### Crystals of space group P3m1 compared by density and net spin moment per atom

For 12 crystals of space group P3m1, the density and net spin moment per atom given here were computed with PBE, using the unnamed plane-wave code. The mean atomic mass in the table is not a calculated result but follows directly from the chemical formula.

```
crystal       mean atomic mass (u)  density (g/cm³)  net moment per atom (μB)
MgCo2O3                      31.69            4.463                     0.988
MgZn4CuO6                    37.11            5.049                     0.043
FeCuSO                       41.86            4.731                     1.088
Gd3Sc4InO12                  47.92            6.301                     1.050
FeCuSeO                      53.59            5.668                     1.077
MnCo6Ni5                     58.50            8.935                     1.126
FeCuTeO                      65.75            6.323                     1.010
TiRu6Si3Ge3                  73.57            8.159                     0.089
Co9Pd5                       75.89            9.912                     1.253
LaGd3S6                      80.30            5.367                     2.100
CeZnAgAs2                    92.64            6.867                     0.200
Ni2Au4Pd3Sb3                132.48           10.903                     0.085
```

Of the crystals in the table, LaGd3S6 has the largest net spin moment per atom, at 2.100 μB, and MgZn4CuO6 has the smallest, at 0.043 μB. Plotted against each other, the net spin moment per atom and the mean atomic mass of these crystals scatter without a clear trend. Going down the group, the net spin moment per atom falls without interruption, as the series FeCuSO 1.088 μB, FeCuSeO 1.077 μB, FeCuTeO 1.010 μB shows.